# Crystals of space group P-6m2: density and elastic constant C13

This table contains 13 crystals of space group P-6m2 with their density and elastic constant C13, calculated with PET-OMAD-S in UPET 0.3.1.

```
crystal,density (g/cm³),C13 (GPa)
VMo3N4,8.62,232
HfVN2,10.87,157
Nb4PC2S,7.12,156
Sc2TaNbN4,8.25,145
TiTaN2,10.58,136
Cu6RhIr,11.67,121
TiNbAlC,5.36,82
Ti6InPb,7.14,75
Ti2IN,6.57,51
Sc2Cd2P2C,4.92,45
MgCdAsCl,4.10,23
Li6ZnCu,2.27,12
Li6GaCu,2.35,10
```

The data show a general tendency for density to increase as elastic constant C13 increases. One exception: elastic constant C13 is 232 GPa for VMo3N4 and 121 GPa for Cu6RhIr, while density is 8.62 g/cm³ for VMo3N4 and 11.67 g/cm³ for Cu6RhIr, so the density of VMo3N4 is lower despite its higher elastic constant C13. The highest density in the table is that of Cu6RhIr (11.67 g/cm³), the lowest that of Li6ZnCu (2.27 g/cm³).